Each row of the table corresponds to one of 7 films that contain iron and gives its net spin moment per atom and work function. The values were calculated with LDA using SIESTA. The geometries come from an earlier relaxation with PBEsol and were kept as they were for the present calculations.

\begin{tabular}{lrrrr}
\hline
crystal & crystal structure & film & net moment per atom (μB) & work function (eV) \\
\hline
FeCo(001) & Imma & 15.9 Å & 2.2 & 4.878 \\
MnFeNi2(110) & Pmmm & 8.0 Å & 1.7 & 4.800 \\
Fe3Sn(110) & Fm-3m & 6.3 Å & 1.8 & 4.615 \\
Fe3Ni(110) & Fm-3m & 7.9 Å & 2.1 & 4.909 \\
Fe2CoNi(110) & Pmmm & 8.1 Å & 1.8 & 4.977 \\
Fe2Si(001) & I4/mmm & 4.4 Å & 1.3 & 4.508 \\
CrFeTe2(11-20) & P-3m1 & 6.0 Å & 1.2 & 4.441 \\
\hline
\end{tabular}

As a rule, though not without exceptions, the crystals whose net spin moment per atom is larger are also those whose work function is larger. Set against Fe2CoNi(110), FeCo(001) breaks the pattern: with 2.2 μB its net spin moment per atom is larger than the 1.8 μB of Fe2CoNi(110), but with 4.878 eV its work function is smaller than the 4.977 eV of Fe2CoNi(110).